Listed here are 10 films that contain aluminium with their mean nearest-neighbour distance and surface energy. The values were calculated with MEAM, using LAMMPS 22 Jul 2025.

| crystal | crystal structure | film | mean nearest-neighbour distance (Å) | surface energy (J/m²) |
|---|---|---|---|---|
| AlN(110) | rock salt | 5.7 Å | 1.9615 | 2.7 |
| AlFe3(111) | Cu3Au type | 4.2 Å | 2.5105 | 1.9 |
| AlCo(110) | CsCl type | 8.0 Å | 2.4060 | 1.8 |
| AlNi3(111) | Cu3Au type | 4.1 Å | 2.4539 | 1.7 |
| Al3CoNi2(010) | P2_1/m | 6.0 Å | 2.4365 | 1.5 |
| Al7Co(110) | P2/m | 12.1 Å | 2.6065 | 0.8 |
| Al6Co(110) | Immm | 11.3 Å | 2.6470 | 0.8 |
| MgAl5(010) | C2/m | 8.8 Å | 2.7862 | 0.8 |
| Al5Ni(100) | C2/m | 20.0 Å | 2.6717 | 0.7 |
| Al2Pt(111) | antifluorite | 13.6 Å | 2.5519 | 0.6 |

Of the crystals listed, MgAl5(010) has the largest mean nearest-neighbour distance, at 2.7862 Å, and AlN(110) the smallest, at 1.9615 Å. There is a general tendency for the surface energy to be lower in crystals with a larger mean nearest-neighbour distance. The tendency does not hold for MgAl5(010) and Al2Pt(111). With a mean nearest-neighbour distance of 2.7862 Å, MgAl5(010) exceeds Al2Pt(111) (2.5519 Å), while its surface energy of 0.8 J/m² is higher than the 0.6 J/m² of Al2Pt(111). Another exception concerns AlFe3(111) and Al3CoNi2(010). Of the two, AlFe3(111) has the larger mean nearest-neighbour distance, 2.5105 Å as opposed to 2.4365 Å, whereas its surface energy is higher: 1.9 J/m² for AlFe3(111) and 1.5 J/m² for Al3CoNi2(010).